The table lists the effective electron mass, volume per atom and band gap of 6 crystals of three elements, calculated with WC in GPAW. Mean atomic masses were computed from the formula of each crystal and are not results of the calculations.

| crystal | electron mass (mₑ) | volume per atom (Å³) | mean atomic mass (u) | band gap (eV) |
|---|---|---|---|---|
| GaAgO2 (P6_3/mmc) | 0.3 | 12.122 | 52 | 0.59 |
| Al3As2P (P3m1) | 0.3 | 22.092 | 44 | 1.26 |
| SnSiO4 (Cmmm) | 0.3 | 9.956 | 35 | 2.14 |
| ScGaO3 (P6_3/mmc) | 0.4 | 11.191 | 33 | 2.62 |
| LaScO3 (P3m1) | 1.0 | 13.573 | 46 | 3.53 |
| ZrSi2O6 (C2) | 0.6 | 15.751 | 27 | 5.28 |

Of the crystals in the table, ZrSi2O6 has the largest band gap (5.28 eV) and GaAgO2 the smallest band gap (0.59 eV). A larger effective electron mass is mostly accompanied by a larger band gap in this table. Compared with ZrSi2O6, LaScO3 has a larger effective electron mass (1.0 mₑ against 0.6 mₑ) and nevertheless a smaller band gap (3.53 eV against 5.28 eV).